We calculate the band gaps of 20 crystals of three elements with HSE06, using VASP 6.6.1, and collect the values in the table below. A relaxation with r2SCAN precedes these calculations and supplies the crystal structures. Unlike the other columns, the mean atomic mass requires no calculation beyond the formula.

```json
[
  {"crystal": "KNbO3 (R-3)", "mean atomic mass (u)": 36.0, "band gap (eV)": 5.511},
  {"crystal": "Mg3ZnO4 (Cmmm)", "mean atomic mass (u)": 25.3, "band gap (eV)": 5.279},
  {"crystal": "Ti3GeO8 (Pmmm)", "mean atomic mass (u)": 28.7, "band gap (eV)": 3.039},
  {"crystal": "Al3As2N (Cmc2_1)", "mean atomic mass (u)": 40.8, "band gap (eV)": 2.288},
  {"crystal": "KBiS2 (R-3m)", "mean atomic mass (u)": 78.0, "band gap (eV)": 2.133},
  {"crystal": "Al3InP4 (Amm2)", "mean atomic mass (u)": 40.0, "band gap (eV)": 2.081},
  {"crystal": "Sc2InN3 (C2/m)", "mean atomic mass (u)": 41.1, "band gap (eV)": 2.063},
  {"crystal": "ScInN2 (Pmm2)", "mean atomic mass (u)": 46.9, "band gap (eV)": 2.055},
  {"crystal": "Cs3AuGe4 (Pmmn)", "mean atomic mass (u)": 110.8, "band gap (eV)": 1.391},
  {"crystal": "GaTlSe2 (I4/mcm)", "mean atomic mass (u)": 108.0, "band gap (eV)": 1.059},
  {"crystal": "Cd2HgTe3 (Imm2)", "mean atomic mass (u)": 134.7, "band gap (eV)": 0.943},
  {"crystal": "Cu3AsS4 (I-42m)", "mean atomic mass (u)": 49.2, "band gap (eV)": 0.789},
  {"crystal": "In5As3P2 (R3m)", "mean atomic mass (u)": 86.1, "band gap (eV)": 0.703},
  {"crystal": "In3SbAs2 (Imm2)", "mean atomic mass (u)": 102.7, "band gap (eV)": 0.182},
  {"crystal": "In2TeSe (R-3m)", "mean atomic mass (u)": 109.1, "band gap (eV)": 0.000},
  {"crystal": "In4SbAs3 (Amm2)", "mean atomic mass (u)": 100.7, "band gap (eV)": 0.000},
  {"crystal": "CsZnBi (P4/nmm)", "mean atomic mass (u)": 135.8, "band gap (eV)": 0.000},
  {"crystal": "In7Sb2P5 (R3m)", "mean atomic mass (u)": 85.9, "band gap (eV)": 0.000},
  {"crystal": "SrBi2Se6 (P-31m)", "mean atomic mass (u)": 108.8, "band gap (eV)": 0.000},
  {"crystal": "InAu2Sb3 (P3m1)", "mean atomic mass (u)": 145.7, "band gap (eV)": 0.000}
]
```

The 3 crystals that contain oxygen have a mean band gap of 4.610 eV, the others a mean of 0.923 eV. Ranking the crystals by band gap and by mean atomic mass gives broadly opposite orders, with a larger band gap usually meaning a lower mean atomic mass. Counter to this tendency, the mean atomic mass of Cs3AuGe4 (110.8 u) is higher than that of In7Sb2P5 (85.9 u), even though the band gap of Cs3AuGe4 is larger (1.391 eV vs 0.000 eV). The comparison of Cd2HgTe3 with In4SbAs3 gives another counterexample. Although Cd2HgTe3 has the larger band gap of the two (0.943 eV against 0.000 eV), its mean atomic mass is higher than that of In4SbAs3, at 134.7 u against 100.7 u.